Calculated band gaps of crystals that contain lead

The band gaps in this table belong to 6 crystals that contain lead and result from calculations with r2SCAN0 in the unnamed code. Before these calculations, another method, PBEsol, relaxed the structures. The column with the mean atomic mass follows from the formula and does not depend on the calculations.

\begin{tabular}{lrr}
\hline
crystal & mean atomic mass (u) & band gap (eV) \\
\hline
Si4PbC5 (I-4m2) & 38.0 & 2.59 \\
Si3Ge2PbN8 (Pm) & 39.2 & 3.53 \\
ZrTiSnPbO6 (R3m) & 56.1 & 4.14 \\
La2HfPbO6 (R-3) & 76.0 & 4.31 \\
YNbPb2O6 (Fm-3m) & 69.2 & 4.66 \\
BaZr2PbO6 (Pmm2) & 62.3 & 5.92 \\
\hline
\end{tabular}

The band gap is largest for BaZr2PbO6, at 5.92 eV, and smallest for Si4PbC5, at 2.59 eV. In general, a higher mean atomic mass goes with a larger band gap in this table. La2HfPbO6 and BaZr2PbO6 go against the tendency. The mean atomic mass of La2HfPbO6 is higher (76.0 u, compared with 62.3 u), and still its band gap is smaller: 4.31 eV compared with 5.92 eV.